Debye temperature and Young's modulus of crystals that contain thallium

The table below lists the Debye temperature and Young's modulus of 19 crystals that contain thallium, all calculated with PBEsol in VASP.

```
crystal             structure  elastic Debye temperature (K)  Young's modulus (GPa)
KTlBr2                  P-3m1                         123.40                  18.50
Y2TlAg                Heusler                         215.00                  76.65
YTlTe2                   R-3m                         182.50                  54.07
AlTlAsP                   R3m                         269.70                  81.35
TlGeI3       cubic perovskite                         143.84                  31.33
RbTlH2                 P4/mmm                         169.60                  30.13
TlSbTe2                  R-3m                         178.48                  55.17
TlCdSbS                   R3m                         161.45                  39.17
LiTlSe2                 I-42d                         156.84                  30.16
NaTl3              Cu3Au type                         106.71                  24.32
TlI                 rock salt                         101.14                  19.42
AlTlAsP                  P3m1                         259.08                  75.66
GaTlAsP                   R3m                         256.44                  82.45
TlAgHg2Te4              I-42m                         138.48                  36.19
TlAgS2                  I-42d                         174.79                  40.02
Y3Zn2Tl                 P-3m1                         257.52                  89.74
Tl2WCl6                 Fm-3m                         139.29                  23.33
Tl2Bi2TeSe3                Cm                         172.88                  54.95
InTlTeS4                  I-4                         170.87                  30.39
```

In most rows, Debye temperature and Young's modulus move together: a higher Debye temperature usually comes with a higher Young's modulus. One pair that goes against it is RbTlH2 and TlAgHg2Te4. Although RbTlH2 has the higher Debye temperature, 169.60 K compared with 138.48 K, its Young's modulus of 30.13 GPa is lower than the 36.19 GPa of TlAgHg2Te4. Comparing AlTlAsP (R3m) with Y3Zn2Tl gives one more exception. The higher Debye temperature belongs to AlTlAsP (R3m), at 269.70 K against 257.52 K, but its Young's modulus of 81.35 GPa is still lower than the 89.74 GPa of Y3Zn2Tl. The highest Debye temperature in the table belongs to AlTlAsP (R3m), at 269.70 K, and the lowest Debye temperature to TlI, at 101.14 K. Splitting the table helps: the 3 entries that contain phosphorus average 261.74 K in Debye temperature, the remaining ones 162.05 K.